Point defects in crystals that contain tungsten, calculated maximum shift of a host atom and defect formation energy

The table lists maximum shift of a host atom and defect formation energy for 13 point defects in crystals that contain tungsten, calculated with r2SCAN+D3(BJ) in VASP.

```
crystal     crystal structure                                      defect  max. shift of a host atom (Å)  defect formation energy (eV)
Ta2WMoS8                 Pmm2  Ta vacancy (site 2 of 2), cell of 23 atoms                            0.1                          6.98
W2Mo2Se3S5               P3m1  Mo vacancy (site 2 of 2), cell of 35 atoms                            0.2                          6.07
TaWSe3S                  P3m1          Se-on-W antisite, cell of 24 atoms                            0.2                          4.87
ZrWMo2S8                 Pmm2  Mo vacancy (site 1 of 2), cell of 23 atoms                            0.7                          4.34
W2Mo2SeS7                P3m1   S vacancy (site 2 of 7), cell of 35 atoms                            0.1                          3.35
W2MoTeS5                   Cm   S vacancy (site 2 of 5), cell of 26 atoms                            0.1                          3.33
WMoSe4                  P-6m2  Se vacancy (next to 3 W), cell of 23 atoms                            0.1                          3.33
WTeSe                  P6_3mc                 W vacancy, cell of 23 atoms                            0.4                          3.25
TaWMo2S8                 P3m1   S vacancy (site 2 of 8), cell of 35 atoms                            0.4                          3.14
NbW3Se8                  Pmm2  Se vacancy (site 4 of 4), cell of 23 atoms                            0.2                          2.68
WMoS4                   P-6m2           Mo interstitial, cell of 25 atoms                            1.0                          2.59
NbW3Te8                    Pm  Te vacancy (site 8 of 8), cell of 23 atoms                            0.2                          2.08
TaWSeS3                  P3m1          W-on-Ta antisite, cell of 24 atoms                            0.0                          0.81
```

The maximum shift of a host atom varies without clear regard to the defect formation energy. The highest defect formation energy is found for the Ta vacancy in Ta2WMoS8 and the lowest defect formation energy for the W-on-Ta antisite in TaWSeS3, at 6.98 eV and 0.81 eV. The defects carry no charge, and atoms added or removed are taken from or given to the pure elements.